Using r2SCAN as implemented in VASP 6.6.1, we computed the effective electron mass and minimum direct gap of 10 crystals that contain magnesium, and the table shows them side by side. All geometries had first been relaxed with LDA, a different method from the one used here. The mean atomic mass is not a calculated result. It follows directly from the chemical formula.

<table>
<tr><th>crystal</th><th>electron mass (mₑ)</th><th>minimum direct gap (eV)</th><th>mean atomic mass (u)</th></tr>
<tr><td>MgPbSe2 (R3m)</td><td>0.48</td><td>1.870</td><td>97</td></tr>
<tr><td>CaMgSi2O6 (C2/c)</td><td>0.45</td><td>6.133</td><td>22</td></tr>
<tr><td>MgZnF4 (Cmmm)</td><td>0.51</td><td>5.890</td><td>28</td></tr>
<tr><td>MgZnSn2O6 (R3)</td><td>0.28</td><td>2.980</td><td>42</td></tr>
<tr><td>Mg5CdTe6 (C2)</td><td>0.38</td><td>1.662</td><td>83</td></tr>
<tr><td>MgGeO3 (R-3)</td><td>0.36</td><td>5.114</td><td>29</td></tr>
<tr><td>Mg3ZnSe4 (P4/mmm)</td><td>0.27</td><td>1.384</td><td>57</td></tr>
<tr><td>MgZnSe2 (R3m)</td><td>0.16</td><td>2.413</td><td>62</td></tr>
<tr><td>MgZnGe2O6 (R3)</td><td>0.31</td><td>4.032</td><td>33</td></tr>
<tr><td>Mg2TiO4 (P4_122)</td><td>3.40</td><td>4.067</td><td>23</td></tr>
</table>

- At the top stands CaMgSi2O6, whose minimum direct gap of 6.133 eV is the largest in the table. At the other end lies Mg3ZnSe4, at 1.384 eV.
- A higher mean atomic mass generally goes with a smaller minimum direct gap here, although individual crystals may not follow it.
- The rule does not hold for every pair. MgPbSe2 has a higher mean atomic mass than Mg3ZnSe4 (97 u against 57 u), yet a larger minimum direct gap (1.870 eV against 1.384 eV).
- Among the 3 crystals that contain selenium, the mean minimum direct gap is 1.889 eV, compared with 4.268 eV among the others.